## Exercise: formation energy and mean nearest-neighbour distance for a set of crystals that contain niobium

For this exercise, the formation energy and mean nearest-neighbour distance of 8 crystals that contain niobium were calculated with LDA, using VASP, and collected in the table below. We obtained the mean atomic mass from the formula of each crystal, not from the calculations.

```
crystal	structure	formation energy (eV/atom)	mean atomic mass (u)	mean nearest-neighbour distance (Å)
Lu2ScNb	Pmm2	0.17	121.95	3.0917
NbRu	CsCl type	-0.15	96.99	2.7032
NbSe2	P6_3/mmc	-0.90	83.62	2.5811
Nb2Co5Ir	Amm2	-0.30	84.09	2.4659
Ta3NbW2C6	P-62m	-0.23	89.63	2.2088
Nb5C6	P6_3/mcm	-0.12	48.78	2.1842
BaSrNb2O6	P4/mmm	-3.29	50.68	2.1742
NbVO4	P-4m2	-2.76	34.64	1.9559
```

When the crystals were compared by mean atomic mass and by mean nearest-neighbour distance, a higher mean atomic mass was mostly matched by a larger mean nearest-neighbour distance. One exception was Ta3NbW2C6. Its mean atomic mass of 89.63 u was higher than the 83.62 u of NbSe2, but its mean nearest-neighbour distance of 2.2088 Å was smaller than the 2.5811 Å of NbSe2. Of all entries, Lu2ScNb had the largest mean nearest-neighbour distance (3.0917 Å) and NbVO4 the smallest mean nearest-neighbour distance (1.9559 Å).